**Calculated minimum direct gaps for crystals that contain germanium**

Here are minimum direct gaps for 10 crystals that contain germanium. None of these are measured. They were calculated with vdW-DF-cx in SIESTA 5.4.2. The crystal structures were relaxed beforehand with PBE. Mean atomic mass comes from the formula alone. No calculation is needed.

| crystal | structure | minimum direct gap (eV) | mean atomic mass (u) |
|---|---|---|---|
| Si2Ge | C2/m | 0.56 | 42.9 |
| LiAgGeO3 | Pmm2 | 1.05 | 39.2 |
| HfGe3O8 | Immm | 1.13 | 43.7 |
| TiGe3O8 | Immm | 1.45 | 32.8 |
| In2Ge2O7 | C2/m | 1.61 | 44.3 |
| ZnGeN2 | Pna2_1 | 1.74 | 41.5 |
| Si2GeSnO8 | Pmmm | 1.79 | 31.3 |
| SiGeO4 | P2_1/c | 2.49 | 27.5 |
| GeO2 | C222_1 | 3.17 | 34.9 |
| Si2GeO6 | C2 | 4.47 | 25.0 |

Sort the crystals by mean atomic mass. The minimum direct gap then mostly falls along the list. So a higher mean atomic mass tends to go with a smaller minimum direct gap. The tendency does not hold for In2Ge2O7 and LiAgGeO3. The mean atomic mass is 44.3 u for In2Ge2O7 and 39.2 u for LiAgGeO3. The minimum direct gap is 1.61 eV for In2Ge2O7 and 1.05 eV for LiAgGeO3, so larger for In2Ge2O7. Si2GeO6 has the largest minimum direct gap, at 4.47 eV. Si2Ge has the smallest, at 0.56 eV.